All the values in the table below come from calculations, not measurements: r2SCAN in VASP was used to work out the maximum gap near the Fermi level and defect formation energy of 13 oxygen vacancies.

| crystal | crystal structure | defect | max. gap near the Fermi level (eV) | defect formation energy (eV) |
|---|---|---|---|---|
| ScZn3AlO6 | R3m | O vacancy (site 6 of 6), cell of 32 atoms | 1.4 | 5.95 |
| Na3ClO | Pm-3m | O vacancy, cell of 39 atoms | 1.5 | 5.59 |
| WO3 | P6/mmm | O vacancy (site 2 of 2), cell of 23 atoms | 1.2 | 1.40 |
| LuScTa2O8 | P2 | O vacancy (next to 1 Lu, 1 Sc and 1 Ta), cell of 23 atoms | 2.9 | 7.21 |
| MgIn2O4 | spinel | O vacancy, cell of 27 atoms | 1.4 | 4.85 |
| Al3GaO6 | Cm | O vacancy (site 5 of 6), cell of 39 atoms | 3.1 | 7.16 |
| K2TaNbO6 | Cm | O vacancy (site 4 of 4), cell of 29 atoms | 2.2 | 6.37 |
| Zn2CdO3 | Cmc2_1 | O vacancy (site 2 of 3), cell of 23 atoms | 1.2 | 3.29 |
| Mg4Zn3O7 | C2/m | O vacancy (site 4 of 4), cell of 55 atoms | 2.5 | 5.75 |
| Sr3As2O8 | R-3m | O vacancy (3-fold site), cell of 51 atoms | 4.0 | 3.08 |
| K3NbO8 | I-42m | O vacancy (5-fold site), cell of 23 atoms | 3.2 | −0.08 |
| Zr2HfTiO8 | C222 | O vacancy (next to 1 Hf, 1 Ti and 1 Zr), cell of 35 atoms | 3.0 | 6.41 |
| La2O3 | Ia-3 | O vacancy, cell of 39 atoms | 3.1 | 0.51 |

There is no clear link between the defect formation energy and the maximum gap near the Fermi level among these crystals.

Here the defects carry no charge, and atoms are taken from or given to the pure elements.